**On the volume per atom and density of crystals that contain silicon**

For 9 crystals that contain silicon, the volume per atom and density were calculated with MACE-MPA-0 in MACE, and the results are collected in the following table. No calculation enters the mean atomic mass, which is fixed by the formula of each crystal.

\begin{tabular}{lrrr}
\hline
crystal & mean atomic mass (u) & volume per atom (Å³) & density (g/cm³) \\
\hline
Si2Pb (C2/m) & 88 & 26.320 & 5.5 \\
CeIrSi3 (I4mm) & 83 & 17.643 & 7.8 \\
SiGe7 (I-42m) & 67 & 22.902 & 4.9 \\
ZrCo6SiGe5 (P6mm) & 64 & 13.140 & 8.1 \\
TiSiPb2O6 (P4/mmm) & 59 & 11.572 & 8.4 \\
HfTiTaVSi8 (Cm) & 57 & 14.573 & 6.5 \\
CoPdSi2 (Pmc2\_1) & 55 & 13.125 & 7.0 \\
Co3RuSi8 (Pm-3m) & 42 & 13.450 & 5.2 \\
Si9Sn (Cm) & 37 & 21.835 & 2.8 \\
\hline
\end{tabular}

Among the crystals listed, TiSiPb2O6 has the highest density, at 8.4 g/cm³, whereas the lowest density, 2.8 g/cm³, belongs to Si9Sn. As a rule, though not without exceptions, the crystals with the higher densities are those with the smaller volumes per atom. Comparison of Si2Pb with Si9Sn shows a departure from this pattern. The density of Si2Pb is higher (5.5 g/cm³ compared with 2.8 g/cm³), whereas its volume per atom is larger (26.320 Å³ compared with 21.835 Å³). Despite the larger volume per atom of Si2Pb, its density exceeds that of Si9Sn. This follows wholly from the heavier atoms of Si2Pb, whose mean atomic mass is 88 u, compared with 37 u for Si9Sn.